Below are 11 crystals of space group Pmn2_1 with their minimum optical phonon frequency, mean nearest-neighbour distance and maximum zone-centre phonon frequency without LO shift, all calculated with MACE-MPA-0+D3(BJ) using MACE.

```
crystal   min. optical phonon at Γ (cm⁻¹)  mean nearest-neighbour distance (Å)  max. phonon at Γ, no LO shift (cm⁻¹)
HgCdSe2                             12.96                               2.6560                                   176
ScBN2                             −247.01                               1.6514                                  1036
AlGaSe3                            −56.36                               2.3743                                   400
ScTiO3                              96.02                               2.0749                                   641
In2SeS                              37.11                               2.5960                                   288
CdHgS2                              19.96                               2.5472                                   274
ZrGeO4                              97.03                               1.9562                                   751
Sb2SeSI2                            23.81                               2.7599                                   289
HgCdTe2                             18.53                               2.8306                                   145
VAsO5                               60.59                               1.7274                                  1042
In2TeSe                             15.75                               2.7081                                   206
```

Of these, HgCdTe2 has the largest mean nearest-neighbour distance (2.8306 Å) and ScBN2 the smallest mean nearest-neighbour distance (1.6514 Å). Crystals with a higher maximum zone-centre phonon frequency without LO shift mostly have a smaller mean nearest-neighbour distance. Compare Sb2SeSI2 and HgCdSe2: Sb2SeSI2 has the higher maximum zone-centre phonon frequency without LO shift (289 cm⁻¹, 176 cm⁻¹), but the larger mean nearest-neighbour distance (2.7599 Å, 2.6560 Å). In the table, a negative frequency stands for an imaginary one. An imaginary frequency means that the structure is not stable in this form.